Every value in the table below is a calculated one: VASP was used with PBEsol to obtain the band gap, electron affinity and ionisation energy of 13 films with (110) faces. The structures themselves come from an earlier relaxation with PBE, not from the method used for the properties.

<table>
<tr><th>crystal</th><th>crystal structure</th><th>film</th><th>band gap (eV)</th><th>electron affinity (eV)</th><th>ionisation energy (eV)</th></tr>
<tr><td>CsH(110)</td><td>CsCl type</td><td>10.9 Å</td><td>2.121</td><td>0.73</td><td>2.85</td></tr>
<tr><td>Li5I3Br2(110)</td><td>–</td><td>11 Å, Br at the surface</td><td>3.266</td><td>2.04</td><td>5.31</td></tr>
<tr><td>LiI(110)</td><td>–</td><td>11 Å, I at the surface</td><td>3.576</td><td>2.23</td><td>5.80</td></tr>
<tr><td>SiC(110)</td><td>zinc blende</td><td>10.8 Å, H-capped</td><td>1.687</td><td>3.36</td><td>5.05</td></tr>
<tr><td>TiC(110)</td><td>zinc blende</td><td>6.7 Å</td><td>0.330</td><td>3.48</td><td>3.81</td></tr>
<tr><td>SiGe(110)</td><td>zinc blende</td><td>11.9 Å, H-capped</td><td>0.918</td><td>3.55</td><td>4.47</td></tr>
<tr><td>AlN(110)</td><td>zinc blende</td><td>4.7 Å</td><td>1.548</td><td>3.68</td><td>5.23</td></tr>
<tr><td>AlAs(110)</td><td>zinc blende</td><td>4.1 Å</td><td>1.906</td><td>3.77</td><td>5.67</td></tr>
<tr><td>Ge(110)</td><td>diamond</td><td>10.2 Å, H-capped</td><td>0.537</td><td>3.83</td><td>4.37</td></tr>
<tr><td>AlP(110)</td><td>zinc blende</td><td>11.7 Å</td><td>1.188</td><td>4.53</td><td>5.72</td></tr>
<tr><td>GeSe2(110)</td><td>I-42d</td><td>10.7 Å</td><td>1.391</td><td>4.74</td><td>6.13</td></tr>
<tr><td>CdF2(110)</td><td>fluorite</td><td>7.7 Å</td><td>2.688</td><td>4.80</td><td>7.49</td></tr>
<tr><td>SnSiO4(110)</td><td>I4_1/amd</td><td>11.6 Å</td><td>1.700</td><td>6.23</td><td>7.93</td></tr>
</table>

The ionisation energy is highest for SnSiO4(110) (7.93 eV) and lowest for CsH(110) (2.85 eV). As a rule, though not without exceptions, the crystals whose ionisation energy is higher also have a larger electron affinity. Not every pair follows this pattern. Compare LiI(110) and Ge(110): LiI(110) has the higher ionisation energy, 5.80 eV to 4.37 eV, and still its electron affinity, 2.23 eV, is smaller than the 3.83 eV of Ge(110). A similar ionisation energy does not guarantee a similar electron affinity. LiI(110) has 5.80 eV and AlP(110) has 5.72 eV, yet their electron affinity values are 2.23 eV and 4.53 eV.